Here we look at 12 crystals that contain zinc. For each one the table gives minimum direct gap and effective hole mass, calculated with mBJ using VASP 6.6.1. The atomic positions and cell shapes had already been relaxed with PBEsol. The present calculations start from those structures.

<table>
<tr><th>crystal</th><th>minimum direct gap (eV)</th><th>hole mass (mₑ)</th></tr>
<tr><td>ZnTe (R3m)</td><td>2.6</td><td>0.3</td></tr>
<tr><td>MgZn2CdS4 (P3m1)</td><td>3.4</td><td>0.8</td></tr>
<tr><td>ZnSe (wurtzite)</td><td>2.9</td><td>0.4</td></tr>
<tr><td>HfZnSi2O7 (C2)</td><td>6.5</td><td>2.2</td></tr>
<tr><td>MgZn2Se2S (I-4m2)</td><td>3.4</td><td>0.5</td></tr>
<tr><td>CaMgZn4As4 (P2/m)</td><td>0.9</td><td>0.2</td></tr>
<tr><td>ZnHgSiSe2S2 (P-4)</td><td>2.3</td><td>0.6</td></tr>
<tr><td>ZnPbTeSe (P3m1)</td><td>1.9</td><td>0.5</td></tr>
<tr><td>ZnTe (zinc blende)</td><td>2.6</td><td>0.3</td></tr>
<tr><td>MgZnPbS3 (P3m1)</td><td>2.7</td><td>0.5</td></tr>
<tr><td>HfZn2GeO6 (R3)</td><td>5.0</td><td>3.5</td></tr>
<tr><td>Mg2ZnCdS4 (P4mm)</td><td>2.8</td><td>0.5</td></tr>
</table>

HfZnSi2O7 has the largest minimum direct gap in the table, 6.5 eV. At the other end, CaMgZn4As4 has the smallest minimum direct gap, 0.9 eV. On the whole, a larger minimum direct gap goes with a larger effective hole mass in this table. A few crystals may not follow this. The tendency does not hold everywhere. Take ZnSe and ZnHgSiSe2S2. The minimum direct gap of ZnSe is 2.9 eV and that of ZnHgSiSe2S2 is 2.3 eV, so ZnSe has the larger minimum direct gap. Even so, the effective hole mass of ZnSe is smaller than that of ZnHgSiSe2S2, 0.4 mₑ compared with 0.6 mₑ.